Table of work function, density of states near the Fermi level, surface energy and mean nearest-neighbour distance for films with (11-20) faces

The table below gives the work function, density of states near the Fermi level, surface energy and mean nearest-neighbour distance of 8 films with (11-20) faces. I calculated all values with r2SCAN in the unnamed plane-wave code.

\begin{tabular}{lrrrrrr}
\hline
crystal & crystal structure & film & work function (eV) & DOS within 0.2 eV of the Fermi level (states/eV per atom) & surface energy (J/m²) & mean nearest-neighbour distance (Å) \\
\hline
MoSiC2(11-20) & P3m1 & 7.7 Å & 4.6 & 0.454 & 2.038 & 1.8884 \\
LiTiO2(11-20) & R-3m & 8.6 Å & 2.8 & 0.210 & 1.666 & 1.9523 \\
Nb2CN(11-20) & R-3m & 9.5 Å & 3.5 & 0.440 & 2.780 & 2.0963 \\
NbN(11-20) & WC type & 10.4 Å & 4.1 & 0.432 & 3.183 & 2.1663 \\
LaCo2Ge(11-20) & R-3m & 4.0 Å & 3.3 & 0.932 & 1.438 & 2.2894 \\
RuMo(11-20) & WC type & 6.9 Å & 4.1 & 1.111 & 2.826 & 2.5849 \\
BaSi2(11-20) & CdI2 type & 10.2 Å & 3.0 & 0.272 & 0.483 & 2.7362 \\
ScTe(11-20) & NiAs type & 6.1 Å & 3.3 & 0.698 & 0.787 & 2.8453 \\
\hline
\end{tabular}

Crystals with a higher surface energy mostly have a larger work function as well. LiTiO2(11-20) does not fit this tendency: its surface energy is higher than that of ScTe(11-20) (1.666 J/m² against 0.787 J/m²), yet its work function is smaller (2.8 eV against 3.3 eV). The work function is largest for MoSiC2(11-20) and smallest for LiTiO2(11-20), with values of 4.6 eV and 2.8 eV.